Refractive index and minimum direct gap across crystals of space group R-3, as calculated

Each of the 19 crystals of space group R-3 in this table has its refractive index and minimum direct gap from an r2SCAN calculation run in the unnamed code.

```json
[
  {"crystal": "La2CdSiO6", "long-wavelength refractive index": 2.12, "minimum direct gap (eV)": 4.8},
  {"crystal": "HfZnF6", "long-wavelength refractive index": 1.48, "minimum direct gap (eV)": 7.4},
  {"crystal": "RbSbF6", "long-wavelength refractive index": 1.42, "minimum direct gap (eV)": 6.3},
  {"crystal": "Na2TaNbO6", "long-wavelength refractive index": 2.26, "minimum direct gap (eV)": 2.8},
  {"crystal": "NbGaCl6", "long-wavelength refractive index": 2.26, "minimum direct gap (eV)": 1.5},
  {"crystal": "HfCdO3", "long-wavelength refractive index": 2.07, "minimum direct gap (eV)": 3.7},
  {"crystal": "RbAsF6", "long-wavelength refractive index": 1.40, "minimum direct gap (eV)": 6.6},
  {"crystal": "BaTiO3", "long-wavelength refractive index": 2.13, "minimum direct gap (eV)": 4.0},
  {"crystal": "SrHfO3", "long-wavelength refractive index": 1.90, "minimum direct gap (eV)": 5.3},
  {"crystal": "RbBiF6", "long-wavelength refractive index": 1.49, "minimum direct gap (eV)": 4.0},
  {"crystal": "TeSeO6", "long-wavelength refractive index": 2.32, "minimum direct gap (eV)": 1.6},
  {"crystal": "ZnSiO3", "long-wavelength refractive index": 1.88, "minimum direct gap (eV)": 4.9},
  {"crystal": "MgHfF6", "long-wavelength refractive index": 1.39, "minimum direct gap (eV)": 8.4},
  {"crystal": "ZrZnO3", "long-wavelength refractive index": 2.13, "minimum direct gap (eV)": 4.5},
  {"crystal": "RbPF6", "long-wavelength refractive index": 1.37, "minimum direct gap (eV)": 8.6},
  {"crystal": "La2MgSiO6", "long-wavelength refractive index": 2.09, "minimum direct gap (eV)": 4.6},
  {"crystal": "Li2TaNbO6", "long-wavelength refractive index": 2.30, "minimum direct gap (eV)": 3.5},
  {"crystal": "Sr2ScBiO6", "long-wavelength refractive index": 2.10, "minimum direct gap (eV)": 2.7},
  {"crystal": "TiZnO3", "long-wavelength refractive index": 2.31, "minimum direct gap (eV)": 3.5}
]
```

Of all the crystals listed, RbPF6 has the largest minimum direct gap (8.6 eV) and NbGaCl6 the smallest minimum direct gap (1.5 eV). Where the minimum direct gap is larger, the refractive index is usually lower. The rule does not hold for every pair. La2CdSiO6 has a larger minimum direct gap than RbBiF6 (4.8 eV against 4.0 eV), yet a higher refractive index (2.12 against 1.49). ZrZnO3 and HfCdO3 also go against the trend: ZrZnO3 has the larger minimum direct gap, 4.5 eV against 3.7 eV, yet its refractive index is higher than that of HfCdO3, 2.13 against 2.07. The 6 crystals that contain fluorine have a mean minimum direct gap of 6.9 eV, against 3.6 eV for the rest.